Results for crystals of space group F-43m: transverse speed of sound, density and Young's modulus

The table below lists the transverse speed of sound, density and Young's modulus of 9 crystals of space group F-43m, which I calculated with PBEsol in VASP 6.6.1.

| crystal | transverse speed of sound (km/s) | density (g/cm³) | Young's modulus (GPa) |
|---|---|---|---|
| BaSrTaAlO6 | 3.911 | 7.23 | 275 |
| TiAlCuW | 2.128 | 9.26 | 116 |
| Li2AlRh | 2.967 | 4.57 | 104 |
| Au4PbBi | 1.210 | 15.91 | 65 |
| LiAlPtSn | 1.558 | 9.03 | 62 |
| HfGeO4 | 2.302 | 3.47 | 52 |
| ZnWO4 | 1.798 | 3.35 | 31 |
| RbKWCl6 | 1.472 | 3.72 | 21 |
| ZnTeO4 | 1.624 | 2.71 | 21 |

There was a general tendency for a higher Young's modulus to go with a higher density. This did not hold for BaSrTaAlO6 compared with Au4PbBi. With a higher Young's modulus of 275 GPa against 65 GPa, BaSrTaAlO6 still had a lower density, 7.23 g/cm³ against 15.91 g/cm³. For the 4 crystals that contain aluminium, the Young's modulus averaged 139 GPa, compared with 38 GPa for the remaining ones.